For 9 crystals of space group Cmcm I calculated the volume per atom, longitudinal speed of sound and shear modulus with SevenNet-l3i5, using SevenNet, and collected the results below.

```
crystal    volume per atom (Å³)  longitudinal speed of sound (km/s)  shear modulus (GPa)
CaIrS3                    19.01                               4.660                29.05
Ru2Re                     14.33                               5.745                95.27
Hf3Co2Ge3                 16.23                               4.401                43.22
ThCdSe3                   26.36                               3.536                19.16
HfCo2SiGe                 13.93                               5.044                46.58
Cu2S                      16.60                               3.307                13.02
Fe2Ni                     11.58                               5.457                38.40
LaTiGe2                   22.08                               4.322                26.49
ZrSi                      17.84                               6.007                62.31
```

On the whole, longitudinal speed of sound goes up with shear modulus: where the shear modulus is higher, the longitudinal speed of sound tends to be higher too. Compare Ru2Re and ZrSi: Ru2Re has a shear modulus of 95.27 GPa and ZrSi one of 62.31 GPa, so Ru2Re has the higher shear modulus. Its longitudinal speed of sound is lower, though: 5.745 km/s for Ru2Re, 6.007 km/s for ZrSi. The shear modulus runs from 13.02 GPa for Cu2S up to 95.27 GPa for Ru2Re.